Results for crystals of space group P-3m1: elastic constant C11, volume per atom, elastic constant C12 and elastic constant C13

I computed the elastic constant C11, volume per atom, elastic constant C12 and elastic constant C13 for 10 crystals of space group P-3m1 with PBEsol, using VASP 6.6.1, and collect the results in the following table.

```
crystal    C11 (GPa)  volume per atom (Å³)  C12 (GPa)  C13 (GPa)
PdPtTe4       142.64                24.091         52      44.04
Sc3C2I        235.91                16.506         64      41.39
CaMg2SbAs      90.54                25.374         33      25.43
Sc3C2Cl       252.19                14.606         68      43.90
KAu3Se2        32.93                26.980         19      13.27
BaSnP2O8      182.37                14.753         76      35.73
YbYAl2O6      279.22                11.431        128     153.54
MgNi2O3       324.13                 9.063        133     141.19
Cu2Pt3        251.61                14.646        227     141.01
Lu2InN3       360.30                12.940        104      94.34
```

Crystals with a larger volume per atom mostly have a lower elastic constant C11. The tendency does not hold for Sc3C2I and BaSnP2O8: although the volume per atom of Sc3C2I (16.506 Å³) is larger than that of BaSnP2O8 (14.753 Å³), the elastic constant C11 of Sc3C2I (235.91 GPa) is higher than that of BaSnP2O8 (182.37 GPa). I find the largest volume per atom for KAu3Se2 (26.980 Å³) and the smallest for MgNi2O3 (9.063 Å³). Averaged over the 3 crystals that contain oxygen, the volume per atom is 11.749 Å³. The remaining crystals average 19.306 Å³.